## Computed densities of states near the Fermi level for crystals that contain ruthenium

I calculated the densities of states near the Fermi level of 12 crystals that contain ruthenium with LDA, running FLEUR MaX-R8.1, and set out the values in the table below. The atomic positions and cell shapes are those obtained by an earlier relaxation with r2SCAN. Note that only the mean atomic mass is not calculated here: it is determined by the formula.

```
crystal             DOS within 0.2 eV of the Fermi level (states/eV per atom)  mean atomic mass (u)
RuB2 (Pmmn)                                                               0.2                  40.9
Co2RuSi6 (P-3m1)                                                          0.3                  43.0
Ru2B3 (P6_3/mmc)                                                          0.2                  46.9
ZrRu3N4 (Cmmm)                                                            1.0                  56.3
Al3Rh2Ru (P4/mmm)                                                         0.3                  64.6
TiRuBi2O6 (C2/m)                                                          0.4                  66.3
TiNbRu2 (P4/mmm)                                                          0.8                  85.7
RuSe2 (rutile)                                                            0.5                  86.3
Ti3Ru2W (P4/mmm)                                                          0.6                  88.3
TaCo3Ru3Mo (P-4m2)                                                        0.9                  94.6
RhRu9 (P-6m2)                                                             0.9                 101.3
RhRu3 (Pmm2)                                                              0.9                 101.5
```

I find that mean atomic mass and density of states near the Fermi level tend to rise together: where the mean atomic mass is higher, the density of states near the Fermi level is usually higher as well. Consider Ti3Ru2W and ZrRu3N4. The mean atomic mass is 88.3 u for Ti3Ru2W and 56.3 u for ZrRu3N4, so Ti3Ru2W has the higher mean atomic mass. Its density of states near the Fermi level, however, is lower: 0.6 states/eV per atom, as against 1.0 states/eV per atom.